The table below gives the band gaps of 11 crystals that contain indium, calculated with LDA in PySCF. The structures used had previously been relaxed with PBE. The mean atomic mass requires no calculation, being determined by the formula.

| crystal | mean atomic mass (u) | band gap (eV) |
|---|---|---|
| ScAl3In2N6 (P3m1) | 36.63 | 0.81 |
| Cs2InAgCl6 (Fm-3m) | 70.12 | 0.66 |
| InSi (rock salt) | 71.45 | 0.00 |
| GaInBi2 (P3m1) | 150.63 | 0.00 |
| Nb3In (Pm-3n) | 98.38 | 0.00 |
| InAlN2 (P3m1) | 42.45 | 0.33 |
| YAl2InO6 (R32) | 35.37 | 2.12 |
| In3TlBi3Sb (Amm2) | 162.19 | 0.00 |
| AlInAs2 (R3m) | 72.91 | 0.18 |
| InP (zinc blende) | 72.90 | 0.19 |
| In2SbAs (P-4m2) | 106.58 | 0.00 |

Crystals with a higher mean atomic mass tend to have a smaller band gap. One departure from the tendency involves AlInAs2 and InSi. Although AlInAs2 has the higher mean atomic mass of the two, at 72.91 u against 71.45 u, its band gap of 0.18 eV is larger than the 0.00 eV of InSi. The 4 crystals that contain aluminium have a mean band gap of 0.86 eV, against 0.12 eV for the rest. As is usual for LDA, the band gaps given here are likely to be smaller than those measured.